Crystals of the Cu3Au type: lattice parameters a

I calculated the lattice parameters a of 9 crystals of the Cu3Au type with PBE, using VASP, and collected the results in the table below. The mean atomic mass is not a result of the calculations. It follows directly from each formula.

```
crystal  mean atomic mass (u)  a (Å)
GaH3                     18.2   3.02
Be3Ga                    24.2   3.48
InH3                     29.5   3.29
Mn3O                     45.2   3.52
TlH3                     51.9   3.47
Al3Te                    52.1   4.37
Mn3Ag                    68.2   3.94
SrRu3                    97.7   4.13
CsRh3                   110.4   4.20
```

I see a tendency for crystals with a larger lattice parameter a to have a higher mean atomic mass too, with some exceptions. Compare Al3Te with SrRu3. With 4.37 Å against 4.13 Å, Al3Te has a larger lattice parameter a, yet its mean atomic mass of 52.1 u is lower than the 97.7 u of SrRu3. In this table Al3Te reaches the largest lattice parameter a, 4.37 Å, while GaH3 has the smallest lattice parameter a, 3.02 Å.